# Survey of work function and density of states near the Fermi level in films with (11-20) faces that contain antimony

Each row gives the calculated work function and density of states near the Fermi level for one of 15 films with (11-20) faces that contain antimony. The calculations used PBE, run in GPAW 26.7.0.

```
crystal,crystal structure,film,work function (eV),DOS within 0.2 eV of the Fermi level (states/eV per atom)
AlInSbAs(11-20),R3m,7.9 Å,3.86,0.268
LuScBiSb(11-20),–,"9 Å, Bi at the surface",4.05,0.293
AuGe2SbTe5(11-20),P3m1,8.5 Å,4.61,0.420
PdPtSbI(11-20),P3m1,8.5 Å,4.60,0.438
In2SbP(11-20),–,"8 Å, P at the surface",4.05,0.443
AuSbTe2(11-20),R3m,6.2 Å,4.68,0.502
TiMnSb2(11-20),P-3m1,4.0 Å,4.95,0.531
InSb2P3(11-20),P-6m2,4.7 Å,4.66,0.549
InCuAuSb(11-20),P3m1,6.5 Å,4.56,0.550
CrSb(11-20),NiAs type,8.0 Å,4.57,0.558
In2SbAs(11-20),R-3m,8.3 Å,4.57,0.567
PtSb(11-20),NiAs type,6.3 Å,4.72,0.580
PbBi2Sb(11-20),–,"9 Å, Pb at the surface",3.83,0.627
Mo3SbP2(11-20),–,"10 Å, Sb at the surface",4.62,0.790
BaHfBiSb(11-20),R3m,6.6 Å,3.32,0.846
```

No clear relation between density of states near the Fermi level and work function is apparent in this table. At the two ends of the range in work function stand TiMnSb2(11-20), with 4.95 eV, and BaHfBiSb(11-20), with 3.32 eV. Crystals that contain bismuth, 3 in number, show a mean work function of 3.73 eV, while the others show 4.54 eV.